### Calculated volume per atom and elastic constant C44 of crystals of space group R3m

This table contains volume per atom and elastic constant C44 of 16 crystals of space group R3m. The values come from SevenNet-l3i5 calculations run in SevenNet.

| crystal | volume per atom (Å³) | C44 (GPa) |
|---|---|---|
| Y2Sc2InN5 | 13.14 | 91 |
| Al2AsP | 22.01 | 31 |
| CdGeAsP | 25.66 | 15 |
| MgHgS2 | 25.07 | 14 |
| Co2NiRu2 | 12.45 | 66 |
| ZrNb2Co7Mo3 | 13.42 | 57 |
| GaCdSbSe | 29.86 | 14 |
| Ga3In2P5 | 23.05 | 31 |
| VMoC | 11.92 | 56 |
| NiPtRu2Si8 | 14.82 | 36 |
| TiSiC2 | 11.97 | 36 |
| NbWSiC | 13.64 | 86 |
| HfTaSiC | 14.80 | 99 |
| In4AsP2N | 24.24 | 25 |
| Ga2In3Sb3As2 | 31.43 | 15 |
| Al2CoCu2 | 12.87 | 55 |

Crystals with a larger volume per atom tend to have a lower elastic constant C44. HfTaSiC and TiSiC2 do not follow this tendency. HfTaSiC has the larger volume per atom (14.80 Å³ against 11.97 Å³), but its elastic constant C44 is higher (99 GPa against 36 GPa). Likewise, Y2Sc2InN5 has a larger volume per atom than VMoC (13.14 Å³ against 11.92 Å³) and yet an elastic constant C44 that is higher (91 GPa against 56 GPa).